Band gaps of crystals of space group Cc

Calculated with LDA in GPAW: band gaps of 10 crystals of space group Cc. Geometries were taken from PBE relaxations done before these calculations. The formula alone gives the mean atomic mass. It is not an output of the calculations.

| crystal | mean atomic mass (u) | band gap (eV) |
|---|---|---|
| In3Sb2As | 110 | 0.00 |
| GeO2 | 35 | 3.21 |
| BiSbSe3 | 114 | 0.56 |
| ZnPdIr2B2 | 96 | 0.00 |
| BiSbS3 | 85 | 1.18 |
| SiGeN2O | 29 | 3.60 |
| BiSbTe3 | 143 | 0.21 |
| Pb4TeS3 | 132 | 0.42 |
| BaLiB3S6 | 34 | 2.67 |
| Zn2CdSe3 | 80 | 0.64 |

As a rule, where the mean atomic mass is higher, the band gap is smaller. Pb4TeS3 and ZnPdIr2B2 go against this. Pb4TeS3 has the higher mean atomic mass (132 u against 96 u), yet its band gap is larger: 0.42 eV against 0.00 eV.